Using CP2K with rev-vdW-DF2, we calculated the electron affinity, minimum direct gap and ionisation energy for 9 films with (010) faces. The table shows what came out. The geometries were not relaxed in this step, but earlier with PBEsol.

```
crystal             crystal structure    film  electron affinity (eV)  minimum direct gap (eV)  ionisation energy (eV)
Ge5C3(010)                         Cm   6.7 Å                     4.4                      0.3                    4.66
Ge4SnTe5(010)                      Cm   6.3 Å                     4.3                      0.5                    4.68
GeSnTe2(010)                       Cm   8.6 Å                     4.0                      0.6                    4.56
AlGaIn3P5(010)                   Imm2   6.0 Å                     5.1                      0.7                    5.40
GeSnSb2Te3Se2(010)                 Cm   5.9 Å                     3.8                      0.8                    4.57
PdSeS(010)                     Pca2_1   5.9 Å                     4.5                      1.0                    5.39
Al2Ga3Sb4As(010)                   Cm   4.3 Å                     3.8                      1.4                    4.98
ScAlN2(010)                        Cm  15.4 Å                     2.3                      1.9                    4.15
Y2Si2O7(010)                   P2_1/c  10.8 Å                     2.7                      4.1                    6.74
```

As a rule of thumb for this table, the minimum direct gap is smaller in crystals whose electron affinity is larger. Not every pair fits. PdSeS(010) has an electron affinity of 4.5 eV and GeSnTe2(010) one of 4.0 eV, so the electron affinity of PdSeS(010) is larger, but the minimum direct gap of PdSeS(010) is larger: 1.0 eV, compared with 0.6 eV for GeSnTe2(010). AlGaIn3P5(010) and Ge5C3(010) are another exception: AlGaIn3P5(010) has the larger electron affinity (5.1 eV against 4.4 eV), yet its minimum direct gap is larger, at 0.7 eV compared with 0.3 eV. Of the crystals in the table, Y2Si2O7(010) has the largest minimum direct gap, at 4.1 eV, and Ge5C3(010) has the smallest minimum direct gap, at 0.3 eV.